## Data brief: mean nearest-neighbour distance and net spin moment per atom of crystals that contain iridium

The mean nearest-neighbour distance and net spin moment per atom of 8 crystals that contain iridium were computed at the r2SCAN level with VASP. The table below gives the results.

```
crystal	structure	mean nearest-neighbour distance (Å)	net moment per atom (μB)
CrIr3	Cu3Au type	2.70	0.363
Ni4Ir5	I4/mmm	2.60	0.564
CoCuRhIr	P3m1	2.58	0.821
Fe2Ni4Ir3	Imm2	2.52	1.129
Co5IrWMo	Amm2	2.51	0.460
TaIr2MoSi2	Pmn2_1	2.45	0.150
TiIrO3	R3c	1.99	0.200
Li7Mn4IrO12	C2	1.96	0.583
```

CrIr3 had the largest mean nearest-neighbour distance, at 2.70 Å, and Li7Mn4IrO12 the smallest, at 1.96 Å. In this set, the net spin moment per atom did not follow the mean nearest-neighbour distance in any clear way. Fe2Ni4Ir3 and Co5IrWMo had nearly the same mean nearest-neighbour distance (2.52 Å and 2.51 Å) but clearly different net spin moments per atom (1.129 μB and 0.460 μB).